# Table of mean nearest-neighbour distance and density for crystals that contain arsenic

The data set covers 14 crystals that contain arsenic. Their mean nearest-neighbour distance and density are computed values, from PBEsol calculations run in VASP. Mean atomic mass depends only on the formula, so it is listed as given rather than computed.

\begin{tabular}{lrrr}
\hline
crystal & mean nearest-neighbour distance (Å) & density (g/cm³) & mean atomic mass (u) \\
\hline
Al2In6Sb7As (Cm) & 2.68 & 5.4 & 104.4 \\
CdSnAs2 (P-4m2) & 2.62 & 5.6 & 95.2 \\
BaNiPdAs2 (P2/m) & 2.59 & 7.3 & 90.5 \\
Ga3InAs4 (Pm) & 2.47 & 5.4 & 78.0 \\
K4AgAuAs2 (C2/m) & 2.94 & 4.4 & 76.4 \\
Ca6As2I2Br3Cl (P-4m2) & 2.93 & 3.6 & 65.7 \\
Ga5As2P3 (I-4m2) & 2.38 & 4.7 & 59.1 \\
CaMg2SbAs (P-3m1) & 2.81 & 3.7 & 57.1 \\
GaAl3As4 (Pm) & 2.45 & 4.1 & 56.3 \\
Al5InAs4P2 (Pmm2) & 2.44 & 3.7 & 50.9 \\
Al2GaAs2N (P3m1) & 2.19 & 4.2 & 47.9 \\
KCrAs2S7 (C2) & 2.30 & 2.8 & 42.3 \\
AlAs2N3 (R3) & 1.90 & 4.6 & 36.5 \\
Na6Mn2AsPC2O14 (Pm) & 1.72 & 3.1 & 23.1 \\
\hline
\end{tabular}

- In most cases, the entries with a higher mean atomic mass are also those with a higher density.
- Ca6As2I2Br3Cl and AlAs2N3 go against this tendency. The mean atomic mass of Ca6As2I2Br3Cl is higher (65.7 u compared with 36.5 u), but its density, at 3.6 g/cm³, is lower than the 4.6 g/cm³ of AlAs2N3.
- Density is mean atomic mass over volume per atom, so the lower density of Ca6As2I2Br3Cl comes from the extra room its atoms take up (29.9 Å³, against 13.1 Å³ for AlAs2N3), even though they are heavier.
- BaNiPdAs2 has the highest density of all entries, at 7.3 g/cm³. At the other end is KCrAs2S7, with 2.8 g/cm³.